The mean nearest-neighbour distance and surface energy of 9 films that contain silicon appear in the table that follows. They come from calculations with PBEsol, carried out in VASP.

| crystal | crystal structure | film | mean nearest-neighbour distance (Å) | surface energy (J/m²) |
|---|---|---|---|---|
| ZrSi(010) | Pnma | 9.4 Å | 2.55 | 2.0 |
| ZrWSi2(010) | Pmc2_1 | 10.0 Å | 2.51 | 2.2 |
| PtSi(001) | Pnma | 8.9 Å | 2.40 | 1.7 |
| CrSi2(0001) | P6_422 | 8.4 Å | 2.38 | 2.2 |
| CoPdSi2(100) | P2_1 | 13.8 Å | 2.36 | 1.1 |
| NiPtSi2(110) | P4mm | 4.6 Å | 2.34 | 1.0 |
| NiMoSi(110) | half-Heusler | 3.9 Å | 2.33 | 2.0 |
| VCoSi(110) | half-Heusler | 5.7 Å | 2.26 | 3.0 |
| Si2GeC(100) | Pmn2_1 | 5.1 Å | 2.00 | 1.4 |

Setting the surface energy against the mean nearest-neighbour distance, we find no consistent pattern in these crystals.